## Crystals of two elements: density of states near the Fermi level, volume per atom and minimum optical phonon frequency

This table covers 12 crystals of two elements. For each, it gives the density of states near the Fermi level, volume per atom and minimum optical phonon frequency, calculated with LDA in SIESTA 5.4.2.

| crystal | structure | DOS within 0.2 eV of the Fermi level (states/eV per atom) | volume per atom (Å³) | min. optical phonon at Γ (cm⁻¹) |
|---|---|---|---|---|
| SiSn | P-3m1 | 0.279 | 26.3 | 47.08 |
| SrAl4 | I4/mmm | 0.259 | 21.1 | 60.34 |
| MgSe2 | I4/mmm | 0.463 | 20.6 | -107.44 |
| Zr2Ag | I4/mmm | 0.627 | 19.9 | 130.31 |
| Li3Sb | P4/mmm | 0.440 | 17.4 | 220.01 |
| InC | P6_3/mmc | 0.469 | 15.8 | 59.18 |
| LiGa3 | Cu3Au type | 0.324 | 15.5 | 98.00 |
| Pd2Si | antifluorite | 0.571 | 14.7 | 199.88 |
| Al7Ni | I4/mmm | 0.318 | 14.5 | 82.20 |
| Nb2N | CdI2 type | 0.373 | 13.3 | 163.93 |
| CuW | P4/mmm | 0.734 | 13.2 | 158.26 |
| SiC | NiAs type | 0.121 | 8.3 | 183.60 |

CuW has the highest density of states near the Fermi level, 0.734 states/eV per atom. SiC has the lowest density of states near the Fermi level, 0.121 states/eV per atom. The density of states near the Fermi level does not follow the minimum optical phonon frequency in any clear way here.

Negative entries in the table denote imaginary phonon frequencies. These indicate that the structure is not stable in this form.